Crystals that contain barium: mean nearest-neighbour distance and maximum atomic spin moment

For 14 crystals that contain barium I calculated mean nearest-neighbour distance and maximum atomic spin moment with PBEsol. The runs were done in Quantum ESPRESSO, and the results are in the table.

| crystal | mean nearest-neighbour distance (Å) | max. spin moment of an atom (μB) |
|---|---|---|
| Ba2NiB6O12 (R-3) | 1.5184 | 1.60 |
| BaMn4O8 (R-3m) | 1.9735 | 2.11 |
| BaSrMn2O6 (P-6m2) | 2.0713 | 2.39 |
| BaNiF4 (Cmc2_1) | 2.0843 | 1.64 |
| Ba2NiMoO6 (Fm-3m) | 2.1200 | 1.56 |
| Ba2NiWO6 (Fm-3m) | 2.1294 | 1.59 |
| Ba2CoWO6 (Fm-3m) | 2.1331 | 2.55 |
| Ba2NbRuO6 (P4/mmm) | 2.1524 | 0.59 |
| Ba2TaFeO6 (Fm-3m) | 2.1690 | 3.82 |
| BaFeSn2O6 (P4/mmm) | 2.1721 | 3.64 |
| Ba2NiF6 (I4/mmm) | 2.2457 | 1.64 |
| Ba2FeF6 (I4/mmm) | 2.2673 | 3.31 |
| BaMn2P2 (I4/mmm) | 2.4533 | 1.38 |
| BaCoNiAs2 (I-4m2) | 2.5278 | 0.66 |

The maximum atomic spin moment of Ba2TaFeO6 is the largest in the set (3.82 μB), and that of Ba2NbRuO6 is the smallest (0.59 μB). In this set, maximum atomic spin moment does not follow mean nearest-neighbour distance in any clear way. With mean nearest-neighbour distance at 2.1294 Å and 2.1690 Å, Ba2NiWO6 and Ba2TaFeO6 are almost equal there, yet their maximum atomic spin moment differs: 1.59 μB against 3.82 μB.